For 16 crystals of space group Pm, the table gives the minimum direct gap, mean nearest-neighbour distance and density that SIESTA 5.4.2 yields at the PBEsol level.

| crystal | minimum direct gap (eV) | mean nearest-neighbour distance (Å) | density (g/cm³) |
|---|---|---|---|
| Al2Ga2Sb3As | 0.2 | 2.5744 | 4.7 |
| Si7Ge | 0.3 | 2.3617 | 2.7 |
| Si5Ge3 | 0.7 | 2.3759 | 3.5 |
| Zn3CdSe4 | 1.1 | 2.4813 | 5.3 |
| AlGa2InP4 | 1.2 | 2.3935 | 3.9 |
| Zn3HgS4 | 1.3 | 2.3569 | 5.2 |
| MgZn3O4 | 1.4 | 1.9706 | 5.0 |
| Al2GaInN4 | 1.9 | 1.9287 | 5.1 |
| ScAl2InN4 | 2.1 | 1.9523 | 4.5 |
| Al3InN4 | 2.1 | 1.9204 | 4.5 |
| Hf3Si3N8 | 2.2 | 1.8235 | 6.5 |
| BaTiO3 | 2.4 | 2.0760 | 6.1 |
| Mg3Zn5S8 | 2.5 | 2.3534 | 3.2 |
| Pb2SeSO6 | 2.8 | 1.8505 | 6.9 |
| Si5GeN8 | 4.0 | 1.7480 | 3.5 |
| La2LuYO6 | 4.1 | 2.2606 | 7.3 |

The minimum direct gap ranges from 0.2 eV for Al2Ga2Sb3As to 4.1 eV for La2LuYO6. Where the minimum direct gap is larger, the mean nearest-neighbour distance is usually smaller.

Mg3Zn5S8 and Al2GaInN4 run against this tendency: Mg3Zn5S8 has the larger minimum direct gap of the two (2.5 eV against 1.9 eV), yet its mean nearest-neighbour distance, 2.3534 Å, is larger than that of Al2GaInN4, 1.9287 Å. The 4 crystals that contain oxygen have a mean minimum direct gap of 2.7 eV, the others one of 1.6 eV.